The mean nearest-neighbour distance and density of states near the Fermi level of crystals that contain carbon from calculation

We calculated the mean nearest-neighbour distance and density of states near the Fermi level of 14 crystals that contain carbon with PBE, using CP2K 2026.2, and collected the results in the table below. The calculations did not show that all of the crystals can be prepared. Some of them exist only on paper.

| crystal | structure | mean nearest-neighbour distance (Å) | DOS within 0.2 eV of the Fermi level (states/eV per atom) |
|---|---|---|---|
| GePb2C | P-4m2 | 2.497 | 0.311 |
| HfNbSiC | R3m | 2.359 | 0.707 |
| ZrHf3CN3 | Pmm2 | 2.267 | 0.290 |
| ZrC | P6_3/mmc | 2.250 | 0.102 |
| Ti2Nb3C2N3 | Amm2 | 2.213 | 0.606 |
| Nb3Mo2C2N3 | Amm2 | 2.209 | 0.170 |
| Ge2SnC2 | R3m | 2.147 | 0.291 |
| Si7C | P-43m | 2.137 | 0.036 |
| GeSn2C2 | R3m | 2.113 | 0.265 |
| TiVC2 | P-6m2 | 2.103 | 0.496 |
| Ta2Ru2CN3 | C2/m | 2.079 | 0.439 |
| V3CN2 | R32 | 2.077 | 0.665 |
| YNiBC | P4/nmm | 1.881 | 0.196 |
| VBC2 | P3m1 | 1.770 | 0.454 |

The values gave no indication of a clear link between the mean nearest-neighbour distance and the density of states near the Fermi level. The calculations placed GePb2C at the top of the range in mean nearest-neighbour distance, with 2.497 Å, and VBC2 at the bottom, with 1.770 Å. The density of states near the Fermi level of Ti2Nb3C2N3 (0.606 states/eV per atom) and that of Nb3Mo2C2N3 (0.170 states/eV per atom) differed clearly, although their mean nearest-neighbour distance was nearly the same, at 2.213 Å and 2.209 Å.